**Band gap and electronic permittivity computed for a set of crystals of space group I4/mmm that contain oxygen**

The values of band gap and electronic permittivity shown here for 9 crystals of space group I4/mmm that contain oxygen were obtained from calculations with PBEsol, run in VASP.

| crystal | band gap (eV) | electronic relative permittivity |
|---|---|---|
| Al2O3 | 4.3 | 2.72 |
| Sr2HfO4 | 3.6 | 4.14 |
| Ca2ZrO4 | 3.0 | 4.30 |
| Ba2SiO4 | 2.9 | 4.31 |
| Ca2PbO4 | 1.4 | 4.61 |
| Sr2PbO4 | 1.4 | 4.68 |
| Ba2TiO4 | 1.8 | 5.27 |
| La2TeO2 | 2.0 | 7.07 |
| ZrPb2O4 | 1.8 | 7.39 |

As a rule, though not without exceptions, the electronic permittivity is lower for crystals whose band gap is larger. The tendency does not hold for La2TeO2 and Ca2PbO4. Although the band gap of La2TeO2 is larger (2.0 eV compared with 1.4 eV), its electronic permittivity of 7.07 is higher than the 4.61 of Ca2PbO4. Likewise, ZrPb2O4 has the larger band gap when set against Sr2PbO4, at 1.8 eV versus 1.4 eV, while its electronic permittivity, at 7.39, is higher than the 4.68 of Sr2PbO4.

With PBEsol, calculated band gaps tend to be smaller than measured values.